This table holds the Fermi velocity and density of states near the Fermi level of 8 crystals of space group R3m. The numbers come from PBE calculations run in Elk 10.4.9. Before these calculations, the structures were relaxed with a different method, PBEsol. The mean atomic mass is taken from the formula. It is not a result of the calculations.

| crystal | mean atomic mass (u) | mean Fermi velocity (×10⁵ m/s) | DOS within 0.2 eV of the Fermi level (states/eV per atom) |
|---|---|---|---|
| ZnCuO2 | 40.23 | 2.354 | 0.64 |
| NbMoCN | 53.72 | 5.252 | 0.39 |
| NiCuTeSe | 82.20 | 5.503 | 0.60 |
| InAuP2 | 93.43 | 6.163 | 0.54 |
| TiNbCN | 41.70 | 6.477 | 0.34 |
| ZrNbCN | 52.54 | 6.769 | 0.33 |
| HfNbCN | 74.35 | 6.779 | 0.33 |
| TaNbCN | 74.97 | 7.869 | 0.30 |

As a rule, a higher Fermi velocity comes with a lower density of states near the Fermi level. There may be exceptions. The trend is not strict. For NiCuTeSe the Fermi velocity is 5.503 ×10⁵ m/s, for NbMoCN it is 5.252 ×10⁵ m/s. So NiCuTeSe has the higher Fermi velocity. But the density of states near the Fermi level of NiCuTeSe (0.60 states/eV per atom) is higher than that of NbMoCN (0.39 states/eV per atom). Going down a group gives this series: TiNbCN 6.477 ×10⁵ m/s, ZrNbCN 6.769 ×10⁵ m/s, HfNbCN 6.779 ×10⁵ m/s. The Fermi velocity grows with every step. Take the 5 crystals that contain niobium. On average, their Fermi velocity is 6.629 ×10⁵ m/s. The other crystals average 4.673 ×10⁵ m/s.

Keep in mind that some of these crystals exist only on paper. Calculations like these cannot tell whether all of them can be made.